The table lists defect formation energy, outward shift of the neighbours and maximum shift of a host atom for 9 point defects in crystals that contain nickel. All values are calculated with PET-OMat-S in UPET 0.3.1.

\begin{tabular}{lrrrrr}
\hline
crystal & crystal structure & defect & defect formation energy (eV) & mean outward shift of neighbours (Å) & max. shift of a host atom (Å) \\
\hline
TiNiSi2 & P4/mmm & Si-on-Ti antisite, cell of 32 atoms & 3.2 & -0.086 & 0.213 \\
Ti4Al11Ni & P4mm & Ti vacancy (site 3 of 4), cell of 31 atoms & 1.1 & -0.086 & 0.176 \\
Co3NiSi8 & Pmmm & Si vacancy (next to 2 Co and 2 Ni), cell of 23 atoms & 1.8 & -0.145 & 0.157 \\
InNi4Sb & P-6m2 & Ni vacancy (next to 2 In, 6 Ni and 3 Sb), cell of 35 atoms & -0.2 & -0.037 & 0.142 \\
RbNiCl3 & P6\_3/mmc & Rb vacancy, cell of 29 atoms & 3.7 & 0.039 & 0.075 \\
Ni3RuSi8 & Pm-3m & Si vacancy, cell of 23 atoms & 1.6 & -0.012 & 0.040 \\
CoNi4Si10 & Immm & Co-on-Ni antisite (site 2 of 2), cell of 30 atoms & -0.5 & -0.021 & 0.025 \\
TiAlNi6 & P4/mmm & Ti-on-Al antisite, cell of 32 atoms & -0.1 & 0.009 & 0.016 \\
Fe2CoNi5 & Pmmm & Fe-on-Co antisite, cell of 32 atoms & 0.1 & 0.010 & 0.016 \\
\hline
\end{tabular}

Outward shift of the neighbours ranges from -0.145 Å for the Si vacancy in Co3NiSi8 to 0.039 Å for the Rb vacancy in RbNiCl3. Where outward shift of the neighbours is larger, maximum shift of a host atom is mostly smaller. An exception is the Rb vacancy in RbNiCl3: its outward shift of the neighbours is larger than that of the Co-on-Ni antisite in CoNi4Si10 (0.039 Å against -0.021 Å), yet its maximum shift of a host atom is larger (0.075 Å against 0.025 Å). The 4 crystals that contain silicon have a mean outward shift of the neighbours of -0.066 Å, the others -0.013 Å.

The defects are neutral, and their energies refer to atoms exchanged with the pure elements.